# Calculated effective electron mass, band gap and effective hole mass of crystals that contain oxygen

This table gives calculated effective electron mass, band gap and effective hole mass for 7 crystals that contain oxygen. The method is PBE+U, and the program is GPAW. The structures used here come from an earlier relaxation with PBEsol. The column of mean atomic masses is derived from the formulas rather than computed.

```
crystal     structure  mean atomic mass (u)  electron mass (mₑ)  band gap (eV)  hole mass (mₑ)
NaLiAlCoO4         Cm                 22.48                 1.6          2.929             5.2
VGaO4            Cmmm                 30.78                 0.8          0.772             1.8
Li2TaAsO6         R-3                 36.57                 0.7          2.899             2.3
Cu4SO           P-43m                 50.37                 0.5          1.602             0.5
CaTa2O6      P4_2/mnm                 55.33                 2.3          2.723             2.5
Ta2ZnO6      P4_2/mnm                 58.14                 0.9          2.922             1.9
CuAuO            Cmme                 92.17                 0.6          0.410             0.2
```

Of all entries, CaTa2O6 shows the largest effective electron mass and Cu4SO the smallest effective electron mass. In general, the effective electron mass is larger where the effective hole mass is larger, though not in every case. NaLiAlCoO4 and CaTa2O6 go against the tendency. With 5.2 mₑ against 2.5 mₑ, the effective hole mass of NaLiAlCoO4 is larger, while its effective electron mass, 1.6 mₑ, is smaller than that of CaTa2O6, 2.3 mₑ.